For 12 crystals of space group C2 I have put together the effective electron mass and minimum direct gap below. None of these numbers are measured. They come from r2SCAN+rVV10 calculations run in VASP. Before these calculations, the structures were relaxed with PBEsol, which is a different method from the one used for the values here.

| crystal | electron mass (mₑ) | minimum direct gap (eV) |
|---|---|---|
| ZrSi3O8 | 0.65 | 5.65 |
| HfSi3O8 | 0.61 | 5.60 |
| Si3GeO8 | 0.56 | 5.43 |
| Zr2HfO6 | 0.62 | 4.98 |
| ScInSi2O7 | 0.53 | 4.24 |
| Si3SnO8 | 0.71 | 4.14 |
| Si3Ge3N8 | 0.37 | 3.65 |
| SnC3O8 | 0.70 | 3.54 |
| AuAsP2O7 | 1.37 | 2.70 |
| Hf3Ge3N8 | 0.61 | 2.13 |
| AuAsP2S7 | 0.48 | 1.39 |
| AuAsP2Se7 | 0.40 | 0.89 |

I could not find any clear connection between the minimum direct gap and the effective electron mass in these crystals. Take AuAsP2O7 1.37 mₑ, AuAsP2S7 0.48 mₑ, AuAsP2Se7 0.40 mₑ. Only one element is replaced each time, by the next one down the same group, and the effective electron mass goes down at each step. Averaged over the 8 crystals that contain oxygen, the effective electron mass is 0.72 mₑ. For the remaining crystals the mean is 0.46 mₑ. The effective electron mass is largest for AuAsP2O7 (1.37 mₑ) and smallest for Si3Ge3N8 (0.37 mₑ).